**Comparing crystals of space group P31m by density and mean nearest-neighbour distance**

For 9 crystals of space group P31m we calculated the density and mean nearest-neighbour distance with PBEsol in the unnamed code, and the results are in the table below. The mean atomic mass is not a calculated result. It follows directly from the formula.

```
crystal        density (g/cm³)  mean nearest-neighbour distance (Å)  mean atomic mass (u)
Si6Ge5C                    4.0                               2.1824                  45.3
Zn2CdSn3Se3S3              4.6                               2.5085                  77.7
AlGa3In2As6                5.2                               2.4748                  76.3
AlIn2B3N6                  5.4                               1.6816                  31.1
SiGe6Sn5                   5.4                               2.5387                  88.1
Cu6I3Br2F                  5.8                               2.3361                  78.4
ZnCd5Te6                   5.8                               2.7339                 116.1
ZrTi2Zn3N6                 5.9                               1.9811                  38.9
In5BN6                     6.9                               1.9060                  55.7
```

- The mean nearest-neighbour distance ranges from 1.6816 Å for AlIn2B3N6 up to 2.7339 Å for ZnCd5Te6.
- There is a rough trend that the mean atomic mass is higher where the mean nearest-neighbour distance is larger.
- Si6Ge5C and In5BN6 go the other way. Although the mean nearest-neighbour distance of Si6Ge5C (2.1824 Å) is larger than that of In5BN6 (1.9060 Å), the mean atomic mass of Si6Ge5C (45.3 u) is lower than that of In5BN6 (55.7 u).